Calculated volume per atom and density for crystals that contain nitrogen

Below are 13 crystals that contain nitrogen. Their volume per atom and density come from PBEsol calculations carried out in VASP. The mean atomic mass needs no calculation beyond the formula itself.

```
crystal              volume per atom (Å³)  mean atomic mass (u)  density (g/cm³)
ScAl3N4 (P-1)                        10.6                  22.7              3.6
Ba2N (R-3m)                          34.1                  96.2              4.7
YN2 (P6/mmm)                         10.9                  39.0              5.9
Ga8N7 (Cm)                           12.0                  43.7              6.0
Hf2N (P4_2/mnm)                      15.0                 123.7             13.7
NaFeN (P6_3mc)                       12.4                  30.9              4.1
ZnSn2N2 (P-4m2)                      17.3                  66.2              6.4
H4NF (F-43m)                          5.3                   6.2              1.9
GaN (NiAs type)                       9.6                  41.9              7.2
Hf3Al3W2Mo2N10 (P1)                   9.9                  65.8             11.0
Ga3AlN4 (Pm)                         11.1                  36.5              5.4
AlN (P6_3/mmc)                        9.8                  20.5              3.5
Al7InN8 (Cm)                         11.0                  26.0              3.9
```

Among these crystals, H4NF has the smallest volume per atom, 5.3 Å³, while that of Ba2N is largest, 34.1 Å³. Comparing any two crystals, the one with the larger volume per atom usually has the higher mean atomic mass too. NaFeN and Hf3Al3W2Mo2N10 go against this tendency: NaFeN has the larger volume per atom (12.4 Å³ against 9.9 Å³), yet its mean atomic mass, 30.9 u, is lower than that of Hf3Al3W2Mo2N10, 65.8 u.